## Table of films that contain lithium with computed band gap and surface energy

We computed band gap and surface energy with PBEsol in GPAW for 12 films that contain lithium, and the table gives the results.

```
crystal,crystal structure,film,band gap (eV),surface energy (J/m²)
LiCuBrCl(11-20),P3m1,11.6 Å,2.29,0.04
Li3GaIn(11-20),R3m,9.0 Å,0.00,0.77
Li2AlCuAs2(11-20),R3m,4.1 Å,1.13,0.51
LiPd2Bi(110),Heusler,4.6 Å,0.00,0.68
Li2S(110),antifluorite,4.0 Å,3.41,0.53
CsLi2Cl3(110),Cmcm,7.3 Å,5.39,0.09
LiRh(11-20),WC type,3.9 Å,0.00,1.78
CaLi2(10-10),P6_3/mmc,15.9 Å,0.00,0.55
LiCuS(101),P4_2/mmc,6.4 Å,0.89,0.31
LiAgCl2(110),P4/mmm,8.0 Å,1.24,0.16
LiInS2(11-20),R3m,3.8 Å,3.01,0.26
KNaLi2Te2(110),Pmma,7.0 Å,1.79,0.38
```

Looking at the surface energy, LiRh(11-20) sits at the top with 1.78 J/m², while LiCuBrCl(11-20) is at the bottom with 0.04 J/m². There is a clear tendency in the table for a larger band gap to come with a lower surface energy. The tendency does not hold for Li2S(110) compared with LiAgCl2(110). Although the band gap of Li2S(110) is larger, at 3.41 eV against 1.24 eV, its surface energy of 0.53 J/m² is higher than the 0.16 J/m² of LiAgCl2(110).